# Computed density of states near the Fermi level, surface energy and mean nearest-neighbour distance across films that contain ruthenium

The table covers 12 films that contain ruthenium. Each row gives density of states near the Fermi level, surface energy and mean nearest-neighbour distance as calculated with PBE, using GPAW.

| crystal | crystal structure | film | DOS within 0.2 eV of the Fermi level (states/eV per atom) | surface energy (J/m²) | mean nearest-neighbour distance (Å) |
|---|---|---|---|---|---|
| FeRu(110) | CsCl type | 6.3 Å | 1.405 | 2.34 | 2.5194 |
| GaRu3(0001) | P6_3/mmc | 8.7 Å | 1.360 | 1.64 | 2.6227 |
| RuMo(11-20) | WC type | 5.5 Å | 1.196 | 2.63 | 2.5898 |
| TiTaRu2(110) | P4/mmm | 4.4 Å | 0.805 | 2.18 | 2.5778 |
| TaAlNiRu(110) | P4mm | 4.3 Å | 0.680 | 1.82 | 2.5032 |
| Al4CuRu(100) | I422 | 6.0 Å | 0.665 | 1.61 | 2.5145 |
| Ru2AsP(010) | Pmc2_1 | 6.5 Å | 0.609 | 1.89 | 2.2595 |
| Al2CuRu(110) | P4/mmm | 4.3 Å | 0.594 | 1.64 | 2.5681 |
| LaRuSi3(100) | I4mm | 6.4 Å | 0.517 | 1.26 | 2.5376 |
| Al3NiRu(110) | I4mm | 6.5 Å | 0.482 | 1.54 | 2.5020 |
| PdRuSi4(11-20) | R-3m | 8.1 Å | 0.433 | 1.13 | 2.4332 |
| ZnRuB4(110) | Pmm2 | 7.3 Å | 0.267 | 0.86 | 1.8318 |

Of all the crystals here, RuMo(11-20) comes out with the highest surface energy (2.63 J/m²), while ZnRuB4(110) has the lowest (0.86 J/m²). The density of states near the Fermi level and the surface energy mostly go together. A higher density of states near the Fermi level usually comes with a higher surface energy. Against this tendency, GaRu3(0001) has a higher density of states near the Fermi level than Ru2AsP(010) (1.360 states/eV per atom against 0.609 states/eV per atom) and yet a lower surface energy (1.64 J/m² against 1.89 J/m²).